**Crystals of space group I-4m2 that contain cadmium: formation energy and lattice parameter a**

Formation energy and lattice parameter a of 10 crystals of space group I-4m2 that contain cadmium, from PET-MAD-S 1.6 calculations in UPET 0.3.1.

```
crystal,formation energy (eV/atom),a (Å)
In2CdSe4,-0.561,5.68
MgGaCd,0.147,4.88
Cd3Te2Se,-0.632,4.53
ZnCd2Te3,-0.577,4.50
Cd5TeSe4,-0.719,4.40
CdHg4Se5,-0.359,4.38
ZnCd4Se5,-0.776,4.25
Cd3SeS2,-0.803,4.22
Cd2HgS3,-0.626,4.18
Zn4CdSe5,-0.843,4.06
```

- Lattice parameter a ranges from 4.06 Å for Zn4CdSe5 to 5.68 Å for In2CdSe4.
- Where formation energy is higher, lattice parameter a is mostly larger as well.
- Against the trend, CdHg4Se5 has a higher formation energy than Cd3Te2Se, −0.359 eV/atom against −0.632 eV/atom, while its lattice parameter a of 4.38 Å is smaller than the 4.53 Å of Cd3Te2Se.
- The tendency also fails for Cd2HgS3 and Cd5TeSe4: with a higher formation energy than Cd5TeSe4 (−0.626 eV/atom against −0.719 eV/atom), Cd2HgS3 still has a smaller lattice parameter a (4.18 Å against 4.40 Å).